Here we collect the net spin moment per atom, formation energy and volume per atom of 9 crystals of space group P4_2/nmc. The values come from calculations with PBE+U, run in VASP. The mean atomic mass is set by the formula of each crystal. The calculations do not affect it.

| crystal | net moment per atom (μB) | formation energy (eV/atom) | mean atomic mass (u) | volume per atom (Å³) |
|---|---|---|---|---|
| EuIr4P4 | 0.79 | -0.477 | 116.08 | 16.16 |
| EuIr4C4 | 0.77 | 0.728 | 107.65 | 15.14 |
| Gd2CdSe2O2 | 0.00 | -2.638 | 88.12 | 20.96 |
| MnAg6O4 | 0.00 | -0.555 | 69.65 | 15.72 |
| EuPd4C4 | 0.70 | 0.488 | 69.52 | 12.92 |
| GdCo4B4 | 0.80 | -0.465 | 48.47 | 9.82 |
| EuBe4Co4 | 0.58 | 0.002 | 47.08 | 11.69 |
| Li4CoAg2O4 | 0.27 | -1.389 | 33.31 | 12.28 |
| Na6CoO4 | 0.27 | -1.432 | 23.72 | 13.96 |

We can split the table in two. The 4 crystals that contain oxygen average 0.14 μB in net spin moment per atom. The others average 0.73 μB. The formation energy tends to follow the net spin moment per atom. When the net spin moment per atom is larger, the formation energy is mostly higher. EuIr4P4 and EuPd4C4 go against this trend. EuIr4P4 has the larger net spin moment per atom of the two, 0.79 μB against 0.70 μB. Yet its formation energy is lower: -0.477 eV/atom against 0.488 eV/atom.